Below are 15 point defects in crystals that contain nitrogen with their maximum gap near the Fermi level, distance to the site's neighbours and change in volume per atom, all computed at the r2SCAN level using the unnamed code.

```
crystal     crystal structure                      defect  max. gap near the Fermi level (eV)  mean distance to neighbours (Å)  change in volume (%)
ScAlInN3                P-3m1  Pb-doped, cell of 48 atoms                                 0.5                           2.3559                   1.8
LaY4N5                   R-3m   O-doped, cell of 30 atoms                                 0.6                           2.5067                  -0.5
YN                  rock salt                     3.7% Sr                                 0.7                           2.5746                   0.8
Hf3Ti3N4O6               Amm2                    16.7% Cl                                 0.9                           2.5678                  11.3
YSc2InN4                I-4m2   S-doped, cell of 32 atoms                                 1.0                           2.5034                   3.5
Sc5InN6                  P2/m   O-doped, cell of 24 atoms                                 1.0                           2.3107                  -0.3
Ta3NbN4O4                  Cm                     12.5% C                                 1.3                           1.9945                   1.0
Si2GeN4                    Pm                    12.5% Bi                                 1.8                           2.1199                   2.3
Sc3In2N5                 C2/m                    12.5% Cd                                 2.0                           2.3741                   0.2
Al2Ga3InN6              P-4m2  Sc-doped, cell of 48 atoms                                 2.1                           2.0692                  -0.4
HfSi2N4                    Cc                     4.17% O                                 2.2                           1.7315                   0.3
TaNO                   P2_1/c   F-doped, cell of 24 atoms                                 2.3                           2.1830                   0.6
Si3GeSn2N8                 Pm  Hf-doped, cell of 28 atoms                                 2.6                           1.9957                   0.4
MgCN2                P6_3/mmc                     5.56% B                                 4.1                           1.3241                   0.2
BeSiN2                 Pna2_1   B-doped, cell of 64 atoms                                 5.7                           1.6211                  -1.2
```

Broadly, a larger distance to the site's neighbours goes with a smaller maximum gap near the Fermi level in this set. Compare F-doped TaNO and Ta3NbN4O4 with 12.5% C: F-doped TaNO has the larger distance to the site's neighbours, 2.1830 Å against 1.9945 Å, yet its maximum gap near the Fermi level of 2.3 eV is larger than the 1.3 eV found for Ta3NbN4O4 with 12.5% C. Mean maximum gap near the Fermi level: 3.1 eV for the 4 crystals that contain silicon, 1.5 eV for the others.